## Poisson's ratio, Young's modulus and lattice parameter c of crystals of space group P31m that contain phosphorus from calculation

The table lists the Poisson's ratio, Young's modulus and lattice parameter c of 12 crystals of space group P31m that contain phosphorus, calculated with PBE in the unnamed plane-wave code.

```
crystal        Poisson's ratio  Young's modulus (GPa)  c (Å)
In6Sb2AsP3              0.2850                   61.2  7.231
In6SbAs2P3              0.2842                   65.2  7.135
Al3In3Sb2As3P           0.2732                   72.7  7.041
Al3In3SbAs3P2           0.2736                   79.0  6.916
Al2GaIn3As3P3           0.2687                   84.6  6.814
Ga5InAs3P3              0.2398                  101.5  6.620
Al5GaAs3P3              0.2577                  106.5  6.517
Al5GaP6                 0.2621                  116.6  6.386
Al6As3P2N               0.2659                  117.3  6.267
Ga6P5N                  0.2370                  135.9  6.194
Ga6PN5                  0.2501                  220.1  5.425
B6P5N                   0.1348                  397.8  5.136
```

The lattice parameter c is largest for In6Sb2AsP3 (7.231 Å) and smallest for B6P5N (5.136 Å). The ranking by lattice parameter c is the exact reverse of the ranking by Young's modulus for every crystal in the table. Crystals that contain nitrogen, 4 in number, have a mean lattice parameter c of 5.755 Å, whereas the others have one of 6.833 Å.

Calculations of this kind do not show whether all of these crystals can be made, and some exist only on paper.